**Values of band gaps for crystals of space group Cmmm that contain fluorine**

In the following table, 13 crystals of space group Cmmm that contain fluorine are compared by their band gaps, as calculated with r2SCAN in VASP. Structural relaxation preceded the calculations and was carried out with PBEsol. The chemical formula fixes the mean atomic mass, so this quantity requires no calculation.

| crystal | band gap (eV) | mean atomic mass (u) |
|---|---|---|
| YAg2Te2F | 0.0 | 96 |
| AgBiF4 | 1.7 | 65 |
| AuAsF4 | 0.7 | 58 |
| CaHgF4 | 3.1 | 53 |
| AgSbF4 | 1.6 | 51 |
| AgAsF4 | 1.6 | 43 |
| NbNF | 0.0 | 42 |
| K2BiSbF12 | 3.7 | 40 |
| Sc2BiF9 | 5.0 | 39 |
| CaCdF4 | 5.2 | 38 |
| KAl2TlF8 | 5.6 | 37 |
| CaZnF4 | 5.6 | 30 |
| Mg3CdF8 | 5.7 | 28 |

- Taken as a group, the 4 crystals that contain silver average 1.2 eV in band gap. The others average 3.8 eV.
- There is a general tendency for the band gap to be smaller when the mean atomic mass is higher.
- Compared with NbNF, AgBiF4 has a higher mean atomic mass (65 u versus 42 u) but a larger band gap (1.7 eV versus 0.0 eV), contrary to the general pattern.

From calculations alone, it cannot be told whether all of these crystals can be made, and a number of them exist only on paper.